The table below collects the formation energy, mean nearest-neighbour distance, band gap and density of 13 crystals of space group R-3m, all of them calculated with revTPSS in VASP 6.6.1.

| crystal | formation energy (eV/atom) | mean nearest-neighbour distance (Å) | band gap (eV) | density (g/cm³) |
|---|---|---|---|---|
| Ca3P2O8 | −2.898 | 1.7267 | 5.7 | 3.4 |
| K2CdSe2O6 | −1.263 | 1.9813 | 4.0 | 4.1 |
| Cs2CdSe2O6 | −1.260 | 2.0545 | 3.9 | 5.0 |
| AgHF2 | −1.106 | 1.4829 | 1.7 | 4.3 |
| Si5SnN8 | −0.732 | 1.8434 | 2.5 | 4.8 |
| MgCN2 | −0.667 | 1.4748 | 3.9 | 2.4 |
| K4SnP2 | −0.184 | 2.9964 | 0.0 | 2.1 |
| InSn | −0.061 | 3.2962 | 0.0 | 7.5 |
| AgSn | −0.028 | 2.9276 | 0.0 | 9.0 |
| CoRh | 0.089 | 2.5647 | 0.0 | 11.0 |
| CdCN2 | 0.112 | 1.5234 | 2.4 | 4.7 |
| CdSiN2 | 0.469 | 1.8045 | 0.0 | 4.5 |
| CdGeN2 | 0.768 | 1.8789 | 0.0 | 5.4 |

The highest formation energy in the table belongs to CdGeN2 and the lowest to Ca3P2O8, the two values being 0.768 eV/atom and −2.898 eV/atom. A tendency can be seen between the two properties, in that a larger band gap usually comes with a lower formation energy. A departure from this tendency is seen for CdCN2 and K4SnP2. Of the two, CdCN2 has the larger band gap, 2.4 eV compared with 0.0 eV, whereas its formation energy, 0.112 eV/atom, is higher than the −0.184 eV/atom of K4SnP2.